The table below lists the change in volume per atom and distance to the site's neighbours of 13 point defects in crystals that contain indium. All values were calculated with optB88-vdW in SIESTA.

```
crystal,crystal structure,defect,change in volume (%),mean distance to neighbours (Å)
In2Pt,antifluorite,25% Sn,7.1,3.0208
GaInF6,R-3,"Si-doped, cell of 32 atoms",-1.6,1.7529
In4Sb3As,P-43m,"Si-doped, cell of 32 atoms",-0.5,2.6515
AlInCu,Amm2,25% Hg,-1.2,3.0900
AlInSbP,Cm,"Fe-doped, cell of 24 atoms",-1.4,2.4305
AlInAs2,P-4m2,25% Sn,2.1,2.7367
GaIn3Sb4,Cm,12.5% S,-1.6,2.7089
Ba2LiInO4,P4/mmm,25% La,0.1,2.7891
LiIn2Cu3,P-3m1,5.56% Ag,1.6,2.7376
AlGa4In2Sb7,R3m,4.76% Se,0.0,2.7435
InAgSe2,I-42d,12.5% Zn,0.0,2.5519
InF3,R-3c,"Ga-doped, cell of 32 atoms",-2.6,1.9524
GaIn2Te3,P-3m1,25% Sn,1.7,3.2020
```

The table suggests a connection between change in volume per atom and distance to the site's neighbours. Crystals with a larger change in volume per atom usually show a larger distance to the site's neighbours as well. The trend does not hold for AlInAs2 with 25% Sn and AlInCu with 25% Hg. Although the change in volume per atom of AlInAs2 with 25% Sn is larger (2.1 % compared with −1.2 %), its distance to the site's neighbours of 2.7367 Å is smaller than the 3.0900 Å of AlInCu with 25% Hg. Of the crystals in the table, In2Pt with 25% Sn has the largest change in volume per atom, 7.1 %, and Ga-doped InF3 has the smallest, −2.6 %.